## Mean nearest-neighbour distance, work function and density of states near the Fermi level across films that contain silver

Mean nearest-neighbour distance, work function and density of states near the Fermi level, calculated with PBEsol in the unnamed plane-wave code, for 9 films that contain silver. Values are below.

```
crystal           crystal structure                     film  mean nearest-neighbour distance (Å)  work function (eV)  DOS within 0.2 eV of the Fermi level (states/eV per atom)
Ni3Cu4Ag2(010)                    –  11 Å, Ag at the surface                               2.4531                4.80                                                       0.74
AlCu4Ag2Sn(100)                   –   9 Å, Al at the surface                               2.5955                4.70                                                       0.37
NiCuAg4Sn2(100)                   –   9 Å, Cu at the surface                               2.7579                4.70                                                       0.45
CuAgSn(001)                  I4/mmm                   13.3 Å                               2.6887                4.54                                                       0.45
CuAg2Sn(010)                     Pm                   16.0 Å                               2.7378                4.53                                                       0.31
TiAl2Ag(110)                 P4/mmm                    8.1 Å                               2.7468                4.34                                                       0.68
Zr4AgAu(110)                 P4/mmm                    6.9 Å                               2.8897                3.81                                                       1.57
Y4InAgHg2(11-20)               R-3m                    7.8 Å                               3.0945                3.69                                                       1.06
Th4AgHg(101)                      –   9 Å, Hg at the surface                               3.0684                3.55                                                       1.39
```

For mean nearest-neighbour distance, Y4InAgHg2(11-20) is at the top with 3.0945 Å and Ni3Cu4Ag2(010) at the bottom with 2.4531 Å. Crystals with a larger work function mostly have a smaller mean nearest-neighbour distance. Not without exceptions. One case that does not fit: NiCuAg4Sn2(100) against CuAg2Sn(010). The work function of NiCuAg4Sn2(100) is larger (4.70 eV against 4.53 eV). Its mean nearest-neighbour distance is larger (2.7579 Å against 2.7378 Å).